Calculated minimum direct gap, estimated Vickers hardness and Debye temperature of crystals that contain aluminium

For 16 crystals that contain aluminium, the minimum direct gap, estimated Vickers hardness and Debye temperature listed here come from calculations with PBEsol, carried out in the unnamed plane-wave code.

```
crystal     structure  minimum direct gap (eV)  estimated Vickers hardness (GPa)  elastic Debye temperature (K)
AlGaInSb3          Cm                     0.27                                 4                            239
Al3Sb2As         P3m1                     0.28                                 5                            302
AlGa3Sb4        P-4m2                     0.28                                 5                            262
AlGa4Sb5          R3m                     0.15                                 5                            261
AlInAs2           R3m                     0.51                                 5                            293
Al5Sb3P2          R3m                     0.31                                 5                            341
Al2InSbP2        P3m1                     0.51                                 5                            333
AlGaSbP          Pmm2                     0.34                                 6                            338
AlGa2In3P6       P3m1                     0.63                                 6                            351
GaAl3As4         P3m1                     1.06                                 6                            361
AlGa2In2P5         Cm                     1.33                                 6                            374
AlInBP3            Cm                     0.60                                 8                            479
AlIn5N6          P31m                     0.26                                 9                            421
AlGa3In2N6       P3m1                     0.47                                12                            520
AlGa3In2N6       P31m                     1.23                                13                            535
Al2Ga2InN5       Imm2                     1.48                                14                            611
```

There is a general trend linking the two properties. Crystals whose Debye temperature is higher mostly have a minimum direct gap that is larger too. The trend does not always hold. AlIn5N6 has a higher Debye temperature than AlInAs2 (421 K against 293 K), yet its minimum direct gap is smaller: 0.26 eV compared with 0.51 eV. The largest minimum direct gap in the table belongs to Al2Ga2InN5, at 1.48 eV, while AlGa4Sb5 sits at the other end with 0.15 eV.